# Crystals of space group P6_3mc: mean nearest-neighbour distance, band gap, elastic constant C11 and formation energy

Using PBE+D3(BJ) in VASP 6.6.1, mean nearest-neighbour distance, band gap, elastic constant C11 and formation energy were calculated for 13 crystals of space group P6_3mc, and the table gives the results.

| crystal | mean nearest-neighbour distance (Å) | band gap (eV) | C11 (GPa) | formation energy (eV/atom) |
|---|---|---|---|---|
| LaTeCl | 3.00 | 2.2 | 62 | -1.92 |
| HfTe2 | 2.87 | 0.0 | 73 | -0.80 |
| YTeCl | 2.85 | 1.4 | 64 | -1.76 |
| SnSe2 | 2.73 | 0.2 | 102 | -0.37 |
| NbTeSe | 2.66 | 0.0 | 120 | -0.63 |
| NaCdP | 2.63 | 0.2 | 98 | -0.24 |
| SnS2 | 2.58 | 1.1 | 126 | -0.53 |
| GaInSe2 | 2.57 | 0.4 | 74 | -0.49 |
| HfS2 | 2.54 | 1.0 | 144 | -1.69 |
| WTeS | 2.52 | 0.5 | 197 | -0.46 |
| NbSeS | 2.51 | 0.0 | 164 | -1.01 |
| PtS2 | 2.39 | 0.7 | 185 | -0.45 |
| SnO2 | 2.12 | 1.6 | 290 | -1.57 |

Crystals with a higher elastic constant C11 mostly have a smaller mean nearest-neighbour distance, though not without exceptions. NbTeSe runs against this: its elastic constant C11 is higher than that of GaInSe2 (120 GPa against 74 GPa), yet its mean nearest-neighbour distance, 2.66 Å, is larger than the 2.57 Å of GaInSe2. Looking at the elastic constant C11 alone, the range runs from 62 GPa for LaTeCl to 290 GPa for SnO2. Replacing one element by the next heavier member of its group, as in SnO2 290 GPa, SnS2 126 GPa, SnSe2 102 GPa, lowers the elastic constant C11 at every step.